# Computed elastic constant C12, formation energy and elastic constant C33 for crystals of space group P3m1

The data set covers 18 crystals of space group P3m1. For each of them it gives the elastic constant C12, formation energy and elastic constant C33, calculated with PET-MAD-S 1.6 using UPET 0.3.1.

```
crystal	C12 (GPa)	formation energy (eV/atom)	C33 (GPa)
Zn3TeSe2	39.15	-0.75	111.6
MgCdHgSe3	37.87	-0.83	76.2
Ga3SbN4	94.96	-0.21	203.7
Mg3ZnHg2Te6	30.47	-0.70	68.4
MgZnPbS3	69.17	-0.98	140.6
Si6GePb	45.51	0.20	158.0
In3SbAsN	44.98	0.03	124.5
Mg2CdTe2Se	29.54	-1.02	70.2
Mg6TeSe3S2	37.60	-1.45	74.4
MgCuSe2	43.43	-0.73	95.1
Al2Ga2Sb3As	37.55	-0.29	119.4
Ge11Sn	36.57	0.04	129.8
Si4Ge2SnC3	61.57	0.35	283.9
Al3AsP2	45.62	-0.69	154.5
HfWSi	83.67	0.05	253.5
Ti2Ta	80.11	0.07	192.9
AgAuPdSn2	98.12	-0.10	117.5
Ge2Pb9C	26.70	0.53	54.4
```

At the top end of the elastic constant C33 range stands Si4Ge2SnC3 with 283.9 GPa. The bottom end is Ge2Pb9C with 54.4 GPa. As a tendency, elastic constant C33 and elastic constant C12 rise together. Entries with a higher elastic constant C33 generally show a higher elastic constant C12. Against this tendency, Si6GePb has a higher elastic constant C33 than AgAuPdSn2 (158.0 GPa against 117.5 GPa) but a lower elastic constant C12 (45.51 GPa against 98.12 GPa). In the comparison of Ge11Sn with MgCuSe2, the tendency breaks down as well. The elastic constant C33 is higher for Ge11Sn (129.8 GPa) than for MgCuSe2 (95.1 GPa), but the elastic constant C12 of Ge11Sn, 36.57 GPa, is lower than the 43.43 GPa found for MgCuSe2. For Al2Ga2Sb3As the elastic constant C33 is 119.4 GPa, for AgAuPdSn2 it is 117.5 GPa, almost the same. The elastic constant C12 differs clearly, with 37.55 GPa for Al2Ga2Sb3As and 98.12 GPa for AgAuPdSn2. A mean elastic constant C33 of 231.8 GPa is found for the 3 crystals that contain silicon, and one of 115.5 GPa for all others.